For 7 crystals of space group Pnma that contain oxygen, volume per atom and band gap were calculated with PBE using CP2K and are tabulated below.

| crystal | volume per atom (Å³) | band gap (eV) |
|---|---|---|
| SrRuO3 | 12.50 | 0.00 |
| LiTaO3 | 10.74 | 2.53 |
| Al2GeO5 | 11.33 | 3.57 |
| Al2SiO5 | 10.67 | 4.94 |
| Al2SnO5 | 12.11 | 2.41 |
| HfCdO3 | 12.65 | 2.31 |
| WSbO5 | 17.51 | 0.00 |

As the band gap rises, the volume per atom mostly falls. Al2GeO5 is an exception: its band gap is larger than that of LiTaO3 (3.57 eV against 2.53 eV), yet its volume per atom is larger (11.33 Å³ against 10.74 Å³).

As is usual for PBE, the calculated band gaps fall short of measured ones.